## Computed minimum optical phonon frequency, transverse speed of sound, Young's modulus and Poisson's ratio for a set of crystals that contain carbon

Listed below are minimum optical phonon frequency, transverse speed of sound, Young's modulus and Poisson's ratio for 16 crystals that contain carbon. None of the values is measured, since all come from MACE-MPA-0 calculations in MACE.

\begin{tabular}{lrrrr}
\hline
crystal & min. optical phonon at Γ (cm⁻¹) & transverse speed of sound (km/s) & Young's modulus (GPa) & Poisson's ratio \\
\hline
Ti6C5 (C2/m) & 235.5 & 5.85 & 389.0 & 0.211 \\
NbSiC2 (P-4m2) & 167.7 & 2.79 & 106.0 & 0.377 \\
HfCrC2 (R-3m) & 143.2 & 3.93 & 401.1 & 0.250 \\
Si2CO6 (C2) & 132.6 & 4.92 & 163.6 & 0.196 \\
Hf4TaC5 (I4/mmm) & 97.9 & 4.12 & 531.7 & 0.211 \\
Y2C2N4O (C2/c) & 96.3 & 3.36 & 121.9 & 0.348 \\
Ta3Nb3B4C2 (P-3m1) & 87.8 & 4.27 & 469.8 & 0.246 \\
ThFe2SiC (Cmcm) & 80.3 & 2.64 & 166.1 & 0.316 \\
TiMoSiC (P6\_3mc) & 78.9 & 4.00 & 240.6 & 0.258 \\
CrAlMoC (P6\_3mc) & 75.4 & 3.92 & 250.0 & 0.272 \\
Zr2Hf3CN4 (R3m) & 72.8 & 3.72 & 379.1 & 0.260 \\
HfTa2MoC4 (R3m) & 70.1 & 3.98 & 502.4 & 0.257 \\
TaAlMoC (P-6m2) & 62.0 & 3.22 & 250.8 & 0.274 \\
ZrTaAlC (P-6m2) & 57.2 & 3.29 & 223.2 & 0.254 \\
Ta2V3CN4 (P3m1) & 43.0 & 2.98 & 236.1 & 0.353 \\
TaNb2CN2 (C2/m) & -101.2 & 2.78 & 217.2 & 0.391 \\
\hline
\end{tabular}

Across the table, the Poisson's ratio is highest for TaNb2CN2 and lowest for Si2CO6. The two values are 0.391 and 0.196. Where the transverse speed of sound is higher, the Poisson's ratio is usually lower. CrAlMoC runs against this tendency when compared with ZrTaAlC. Its transverse speed of sound is higher, with 3.92 km/s as opposed to 3.29 km/s. Its Poisson's ratio, however, is higher, with 0.272 as opposed to 0.254. The mean Poisson's ratio is 0.338 over the 4 crystals that contain nitrogen. Over all other crystals it is 0.260.

The table lists imaginary phonon frequencies as negative numbers. Any such value indicates that the structure is not stable as it stands. Not every crystal considered here is known to be producible. Calculations of this type cannot decide that question, and some of the crystals exist only in theory.